Distance to the site's neighbours and change in volume per atom: calculated values for point defects in crystals that contain sulfur

This table gives calculated values of the distance to the site's neighbours and change in volume per atom for 10 point defects in crystals that contain sulfur, obtained with SevenNet-0+D3(BJ) in SevenNet.

| crystal | crystal structure | defect | mean distance to neighbours (Å) | change in volume (%) |
|---|---|---|---|---|
| Na4SeSO8 | F222 | N-doped, cell of 28 atoms | 1.7306 | 1.4 |
| GeS2 | P4_2/nmc | In-doped, cell of 54 atoms | 2.4652 | 1.4 |
| SiS2 | P2_1/c | In-doped, cell of 36 atoms | 2.4668 | 1.3 |
| MgS | rock salt | P-doped, cell of 54 atoms | 2.5572 | 0.6 |
| ZrHfTi2S8 | P2/m | 6.25% Cl | 2.5842 | 0.2 |
| ZrHf2Se4S2 | Cm | Cl-doped, cell of 27 atoms | 2.6529 | -0.1 |
| HfSeS | P3m1 | As-doped, cell of 27 atoms | 2.6646 | 1.1 |
| Sn4SeS7 | Cm | 14.3% As | 2.7021 | -0.1 |
| HfSnSe2S2 | P3m1 | 12.5% Sb | 2.9833 | 0.9 |
| Rb2MnS2 | Ibam | 12.5% Ba | 3.4525 | -0.1 |

Crystals with a larger change in volume per atom tend to have a smaller distance to the site's neighbours. HfSnSe2S2 with 12.5% Sb and Cl-doped ZrHf2Se4S2 run against this tendency. Although the change in volume per atom of HfSnSe2S2 with 12.5% Sb is larger, 0.9 % as against -0.1 %, its distance to the site's neighbours (2.9833 Å) is larger than that of Cl-doped ZrHf2Se4S2 (2.6529 Å).